What follows is a table of 9 crystals with the rock-salt structure. For each, the lattice parameter a, Fermi velocity and density of states near the Fermi level come from calculations with SCAN, carried out in GPAW.

| crystal | a (Å) | mean Fermi velocity (×10⁵ m/s) | DOS within 0.2 eV of the Fermi level (states/eV per atom) |
|---|---|---|---|
| SnSb | 6.1109 | 13.725 | 0.456 |
| SnAs | 5.7416 | 15.040 | 0.317 |
| VH | 3.9251 | 2.850 | 0.763 |
| TiN | 4.2344 | 7.396 | 0.404 |
| HfN | 4.5072 | 11.219 | 0.295 |
| InAs | 5.6631 | 8.540 | 0.538 |
| AgF | 4.9150 | 1.579 | 0.530 |
| ScSe | 5.4600 | 6.812 | 0.591 |
| AlAs | 5.2566 | 7.660 | 0.366 |

The largest lattice parameter a belongs to SnSb (6.1109 Å), while VH has the smallest (3.9251 Å). As a rule of thumb, the lattice parameter a follows the Fermi velocity here. A crystal whose Fermi velocity is higher mostly has a lattice parameter a that is larger. The tendency does not hold everywhere. Compared with ScSe, HfN has a higher Fermi velocity (11.219 ×10⁵ m/s against 6.812 ×10⁵ m/s) but a smaller lattice parameter a (4.5072 Å against 5.4600 Å). If we separate the 3 crystals that contain arsenic from the rest, the mean lattice parameter a comes to 5.5538 Å for that group and 4.8588 Å for the others.